Here we compare electron affinity and ionisation energy for 19 films that contain silicon. The values come from calculations with HSE06@PBE, run in GPAW. All structures come from an earlier relaxation with PBEsol.

\begin{tabular}{lrrrr}
\hline
crystal & crystal structure & film & electron affinity (eV) & ionisation energy (eV) \\
\hline
BaSiN2(001) & Cmce & 11.3 Å & 1.0 & 4.059 \\
ZrSiC2(11-20) & P6\_3mc & 5.0 Å & 3.3 & 4.125 \\
SiGe2Sn(110) & I-42d & 10.3 Å, H-capped & 3.3 & 4.776 \\
Si5Sn(100) & I-4m2 & 7.9 Å, H-capped & 3.3 & 4.827 \\
Zn5Si5Te2C5S3(11-20) & – & 8 Å, Te at the surface & 3.5 & 4.999 \\
Zr5Si5Se4O16(001) & – & 13 Å, Se at the surface & 3.6 & 5.020 \\
Si3GeC2(100) & C2 & 14.9 Å & 4.7 & 5.480 \\
SiGeAs2O(010) & Cc & 12.7 Å & 4.0 & 5.527 \\
GeSiC2(11-20) & R3m & 4.7 Å, H-capped & 1.8 & 5.597 \\
MgSiP2(110) & I-42d & 12.2 Å & 4.0 & 5.941 \\
Si15P2N18(0001) & – & 7 Å, P at the surface & 3.9 & 6.715 \\
Ge2SiN4(010) & P2\_1/m & 4.5 Å & 5.2 & 6.834 \\
Y2HfSiO7(010) & Cm & 13.8 Å & 1.4 & 6.881 \\
SiGeN2O(001) & P2\_1 & 9.6 Å & 3.3 & 7.438 \\
Y2Si2O7(010) & P2\_1/c & 5.4 Å & 2.1 & 7.593 \\
Si5S2O8(001) & – & 9 Å, S at the surface & 3.7 & 7.912 \\
Si7S2O12(0001) & – & 13 Å, S at the surface & 3.7 & 7.978 \\
SiGeO4(100) & Pmn2\_1 & 8.4 Å & 5.4 & 8.286 \\
ZrSiO4(110) & I4\_1/amd & 7.0 Å & 2.8 & 9.059 \\
\hline
\end{tabular}

Electron affinity spans from 1.0 eV for BaSiN2(001) to 5.4 eV for SiGeO4(100). So SiGeO4(100) has the largest electron affinity and BaSiN2(001) the smallest electron affinity. Knowing the ionisation energy of a crystal here does not help predict its electron affinity. Compare Ge2SiN4(010) with Y2HfSiO7(010). Their ionisation energy values, 6.834 eV and 6.881 eV, nearly match. Their electron affinity values, 5.2 eV and 1.4 eV, clearly do not.